Calculated band gaps of crystals of space group P-42m that contain oxygen

The table lists band gaps for 15 crystals of space group P-42m that contain oxygen, calculated with PBE in GPAW 26.7.0. Mean atomic mass is given for reference and is fixed by the formula of each crystal.

```
crystal    mean atomic mass (u)  band gap (eV)
ZrTi3O8                    30.2            2.4
MgZn2CuO4                  35.3            0.0
MgZn2GeO4                  36.5            1.1
MgZn2SnO4                  42.2            0.8
Zr2HfTiO8                  44.7            3.3
Zr2HfGeO8                  46.8            3.8
Zr3HfO8                    48.3            4.1
Hf2TiGeO8                  50.5            2.9
ZrHf2TiO8                  52.0            3.4
Hf2TiNbO8                  52.1            0.0
ZrHf2GeO8                  54.1            3.9
ZrHf2NbO8                  55.8            0.0
ZrHf2SnO8                  57.9            3.8
Zn4TeSeO2                  62.5            0.0
Zn4TeSe2O                  70.4            0.0
```

ZrHf2TiO8 and Hf2TiNbO8 are nearly matched in mean atomic mass, at 52.0 u and 52.1 u. Their band gap values, 3.4 eV and 0.0 eV, are not. No clear relation between mean atomic mass and band gap is seen in this table. Separating the 8 crystals that contain zirconium from the others gives mean band gaps of 3.1 eV and 0.7 eV, respectively.